## Films that contain silicon and their calculated ionisation energy and band gap

Calculations with r2SCAN in VASP 6.6.1 provide the ionisation energy and band gap of the 8 films that contain silicon compiled below. Before these calculations, all structures were relaxed with PBEsol.

```
crystal,crystal structure,film,ionisation energy (eV),band gap (eV)
SiO2(100),P4_12_12,10.1 Å,8.1,3.085
SiGe(100),Pmma,"9.8 Å, H-capped",4.7,1.317
CaMgSi(010),Pnma,6.6 Å,3.7,0.200
SiGe2Sn(11-20),R3m,"8.2 Å, H-capped",4.7,1.332
Si3Sn(100),Pmma,"5.9 Å, H-capped",4.9,1.466
SiC(10-10),wurtzite,"5.3 Å, H-capped",5.3,3.829
SrAl2Si2(10-11),P-3m1,6.5 Å,3.6,0.200
TiSiC2(11-20),P3m1,9.7 Å,4.4,1.159
```

Across the table, ionisation energy and band gap tend to increase together: crystals with a higher ionisation energy mostly have a larger band gap. SiO2(100) and SiC(10-10) depart from this tendency. SiO2(100) has the higher ionisation energy (8.1 eV against 5.3 eV), yet its band gap (3.085 eV) is smaller than that of SiC(10-10) (3.829 eV).